Here we collect mean nearest-neighbour distance, effective hole mass, band gap and effective electron mass of 9 crystals of space group R3m that contain sulfur, each value calculated with WC using SIESTA 5.4.2.

```
crystal      mean nearest-neighbour distance (Å)  hole mass (mₑ)  band gap (eV)  electron mass (mₑ)
Mg3Hg2SeS4                                2.5139           0.227            0.3                0.10
ZnPbSeS                                   2.5132           0.448            0.4                0.43
MgZn2Cd2S5                                2.4036           0.452            1.6                0.17
Zn5Se4S                                   2.3998           0.267            1.4                0.11
Zn3CdHgS5                                 2.3867           0.355            0.8                0.12
Zn3Cd2SeS4                                2.3854           0.322            1.4                0.14
Zn3CdSeS3                                 2.3642           0.349            1.6                0.14
Zn3Cd2S5                                  2.3554           0.439            1.5                0.15
Zn3Be2Se2S3                               2.2740           0.461            2.2                0.20
```

For the mean nearest-neighbour distance, Mg3Hg2SeS4 leads the table with 2.5139 Å, and Zn3Be2Se2S3 comes last with 2.2740 Å. We see a general tendency for a larger band gap to go with a smaller mean nearest-neighbour distance. Compare MgZn2Cd2S5 with Zn3Cd2SeS4: the band gap of MgZn2Cd2S5 is larger (1.6 eV against 1.4 eV), and still its mean nearest-neighbour distance is larger, at 2.4036 Å against 2.3854 Å.